# Table of densities of states near the Fermi level for crystals of space group P3m1

Here are 18 crystals of space group P3m1 with their densities of states near the Fermi level, calculated with LDA (VWN) using FLEUR MaX-R8.1. Relaxation of the structures was done earlier, with rev-vdW-DF2. The mean atomic mass in the table is not a calculated result. It follows directly from the formula.

| crystal | mean atomic mass (u) | DOS within 0.2 eV of the Fermi level (states/eV per atom) |
|---|---|---|
| CuGeSb2S5 | 60 | 0.460 |
| PtMoTeSe3 | 109 | 0.578 |
| Pb3SeC | 143 | 0.393 |
| SiC | 20 | 0.179 |
| TiSeS | 53 | 0.250 |
| VGe2SbTe5 | 106 | 0.451 |
| ZrCuGe2O5 | 42 | 0.236 |
| TaPtSnS6 | 76 | 0.239 |
| CuGe2SnO5 | 45 | 0.265 |
| GaGe2SbTe5 | 108 | 0.283 |
| Ge2SeS3 | 53 | 0.183 |
| Re2Te3Se | 139 | 1.046 |
| ReSnS4 | 72 | 0.532 |
| TaMoSeS3 | 75 | 0.417 |
| TaMoTeSe3 | 107 | 0.594 |
| ZrTeSe | 99 | 0.243 |
| Si3GeSnC3 | 39 | 0.223 |
| Si2Ge2SnC | 55 | 0.271 |

On the whole, the density of states near the Fermi level rises with the mean atomic mass in this table. Compare GaGe2SbTe5 with ReSnS4. The mean atomic mass of GaGe2SbTe5 is higher (108 u against 72 u), and still its density of states near the Fermi level of 0.283 states/eV per atom is lower than that of ReSnS4, which is 0.532 states/eV per atom. Pb3SeC and TaMoTeSe3 are another exception: Pb3SeC has the higher mean atomic mass (143 u against 107 u), yet its density of states near the Fermi level is lower than that of TaMoTeSe3 (0.393 states/eV per atom against 0.594 states/eV per atom). Taking the 6 crystals that contain tellurium, the mean density of states near the Fermi level is 0.532 states/eV per atom, against 0.304 states/eV per atom for the rest. Re2Te3Se has the highest density of states near the Fermi level in the table, at 1.046 states/eV per atom, and SiC the lowest, at 0.179 states/eV per atom.